Crystals of space group C2/m compared by minimum direct gaps

This table collects 9 crystals of space group C2/m together with their minimum direct gaps. The values come from calculations with WC, run in Quantum ESPRESSO. Before these calculations, the crystal structures had been relaxed with a different method, PBE. The mean atomic mass is worked out from the formula, not from the calculations.

| crystal | minimum direct gap (eV) | mean atomic mass (u) |
|---|---|---|
| Lu2O3 | 4.188 | 79.6 |
| KHf2BiO6 | 3.207 | 70.1 |
| KZr2BiO6 | 3.113 | 52.7 |
| LaScO3 | 3.845 | 46.4 |
| V4Ag2O11 | 0.878 | 35.0 |
| Sc7InN8 | 0.422 | 33.8 |
| MgV2O6 | 2.586 | 24.7 |
| Li2V4O11 | 1.470 | 23.2 |
| Al2O3 | 4.571 | 20.4 |

Knowing the mean atomic mass of a crystal here does not tell you much about its minimum direct gap. Averaged over the 3 crystals that contain vanadium, the minimum direct gap is 1.645 eV. Over all the others, it is 3.224 eV.